The electron affinity, mean nearest-neighbour distance and surface energy of 8 films that contain lead were calculated with LDA by means of VASP. The values are reported in the table below.

```
crystal          crystal structure    film  electron affinity (eV)  mean nearest-neighbour distance (Å)  surface energy (J/m²)
SiPbO4(100)                 Pmn2_1   6.0 Å                     7.4                                 1.79                  0.595
SiPbC2(11-20)                 P3m1   6.8 Å                     4.9                                 1.92                  1.326
CdPbTeSe(11-20)                R3m   4.2 Å                     3.9                                 2.68                  0.290
Pb2SeS(11-20)                  R3m   8.4 Å                     3.8                                 2.74                  0.443
PbSe(110)                rock salt   4.4 Å                     3.5                                 2.79                  0.352
PbS(001)                 rock salt  14.6 Å                     3.9                                 2.80                  0.339
CsPbBr3(010)                  Pnma   9.0 Å                     3.0                                 2.93                  0.261
SnPbTe2(11-20)                R-3m   8.9 Å                     4.2                                 2.96                  0.395
```

In general, a larger electron affinity is accompanied by a higher surface energy, although the relation is not strict. An exception is provided by CdPbTeSe(11-20) and PbSe(110). The electron affinity is larger for CdPbTeSe(11-20), at 3.9 eV compared with 3.5 eV, yet the surface energy of CdPbTeSe(11-20) is lower, at 0.290 J/m² compared with 0.352 J/m². At one end of the range lies SiPbO4(100), with an electron affinity of 7.4 eV, and at the other end lies CsPbBr3(010), with an electron affinity of 3.0 eV.